The 13 crystals of three elements in the table below were treated with vdW-DF-C09 in SIESTA, and their calculated net spin moment per atom, density and mean nearest-neighbour distance are listed. The mean atomic mass given in the table is derived from the composition alone and is not a result of the calculations.

| crystal | net moment per atom (μB) | density (g/cm³) | mean atomic mass (u) | mean nearest-neighbour distance (Å) |
|---|---|---|---|---|
| FePS3 (C2/m) | 0.000 | 3.30 | 37 | 2.14 |
| Zn5CuO6 (P3m1) | 0.000 | 5.72 | 41 | 1.96 |
| CdNiO4 (Amm2) | 0.041 | 6.24 | 39 | 1.95 |
| MnHg2Ge2 (Fmmm) | 0.148 | 10.41 | 120 | 2.48 |
| FeCoF4 (Cmmm) | 0.247 | 4.54 | 32 | 1.99 |
| MnSnS3 (R3m) | 0.551 | 4.60 | 54 | 2.46 |
| CrCdO2 (P4/mmm) | 0.799 | 6.86 | 49 | 2.08 |
| MnAlCu2 (Heusler) | 0.849 | 6.97 | 52 | 2.53 |
| Co2NiAg (Pmm2) | 0.964 | 9.72 | 71 | 2.48 |
| MnAlCo2 (Heusler) | 1.005 | 7.37 | 50 | 2.44 |
| Co2NiIr (Pmm2) | 1.026 | 13.27 | 92 | 2.50 |
| FeNiPd2 (P2/m) | 1.077 | 10.43 | 82 | 2.61 |
| TiMnRh2 (Heusler) | 1.189 | 9.13 | 77 | 2.63 |

With mean nearest-neighbour distances of 2.48 Å and 2.50 Å, MnHg2Ge2 and Co2NiIr are nearly matched, but the net spin moment per atom of MnHg2Ge2 is 0.148 μB and that of Co2NiIr is 1.026 μB. Crystals with a larger mean nearest-neighbour distance generally have a larger net spin moment per atom as well. MnHg2Ge2 and CrCdO2 depart from this pattern: with 2.48 Å against 2.08 Å, MnHg2Ge2 has the larger mean nearest-neighbour distance, yet its net spin moment per atom of 0.148 μB is smaller than the 0.799 μB found for CrCdO2. FePS3 also departs from the trend when compared with FeCoF4, as it combines a larger mean nearest-neighbour distance (2.14 Å versus 1.99 Å) with a smaller net spin moment per atom (0.000 μB versus 0.247 μB). Averaged over the 3 crystals that contain oxygen, the net spin moment per atom is 0.280 μB. For the other crystals the mean is 0.706 μB.